PET-MAD-S 1.6 calculations in UPET supplied the lattice parameter c, formation energy and density of the 14 crystals of the NiAs type in the following table.

```
crystal   c (Å)  formation energy (eV/atom)  density (g/cm³)
SiSn     6.8015                        0.54             5.31
InN      5.6457                        0.23             8.27
GeS      6.5935                       -0.12             4.33
PtBi     5.5297                       -0.28            14.54
PtAs     5.4403                       -0.29            12.63
GaSe     6.6864                       -0.30             5.97
TaC      5.5122                       -0.37            13.65
PtSb     5.5409                       -0.43            12.58
AlP      5.7274                       -0.44             3.00
InSe     7.2788                       -0.48             6.31
CdSe     6.7317                       -0.64             6.86
MoP      6.4619                       -0.66             7.36
YN       5.9813                       -1.64             5.70
NaCl     7.0003                       -2.04             2.15
```

- PtBi shows the highest density in the table (14.54 g/cm³), NaCl the lowest (2.15 g/cm³).
- Sorting the table by lattice parameter c shows the density decreasing for the most part.
- A departure from this is found for InSe and AlP. Although the lattice parameter c of InSe is larger (7.2788 Å versus 5.7274 Å), its density is higher (6.31 g/cm³ versus 3.00 g/cm³).
- Another exception is found for CdSe and YN. The lattice parameter c of CdSe (6.7317 Å) is larger than that of YN (5.9813 Å), whereas the density of CdSe, at 6.86 g/cm³, is higher than the 5.70 g/cm³ obtained for YN.
- Moving down the group, the density rises at some steps and falls at others (PtAs 12.63 g/cm³, PtSb 12.58 g/cm³, PtBi 14.54 g/cm³).